Listed below are 13 crystals of space group Cm together with their mean nearest-neighbour distance, formation energy and shear modulus, as calculated with PET-OMat-S in UPET.

| crystal | mean nearest-neighbour distance (Å) | formation energy (eV/atom) | shear modulus (GPa) |
|---|---|---|---|
| Si3Ge3Sn2C2 | 2.138 | 0.3364 | 50.99 |
| KYAl2Au2 | 2.767 | -0.3569 | 22.61 |
| Ta2W2Mo | 2.768 | -0.0866 | 82.13 |
| Si5Sn2C3 | 2.032 | 0.2897 | 45.20 |
| Pd3Sn2Sb2 | 2.738 | -0.4137 | 24.33 |
| Si7Ge3SnC | 2.260 | 0.2241 | 45.54 |
| Ta3NbAsP3 | 2.546 | -0.8378 | 106.98 |
| NbW3Si7Ge | 2.636 | -0.3197 | 146.96 |
| WMoAs2P2 | 2.378 | -0.2834 | 100.97 |
| Al4Cu4PdSn | 2.500 | -0.2717 | 48.62 |
| Sn4Te2SeS5 | 2.678 | -0.2916 | 18.71 |
| Ni2SbAs | 2.469 | -0.2485 | 39.61 |
| Si3Ge5SnPb | 2.484 | 0.1195 | 34.64 |

Crystals with a higher formation energy mostly show a smaller mean nearest-neighbour distance, even if a few do not follow this pattern. A counterexample is provided by Ta2W2Mo and Ta3NbAsP3. With a formation energy of -0.0866 eV/atom, Ta2W2Mo lies above Ta3NbAsP3 at -0.8378 eV/atom, but its mean nearest-neighbour distance, at 2.768 Å, is larger than the 2.546 Å found for Ta3NbAsP3.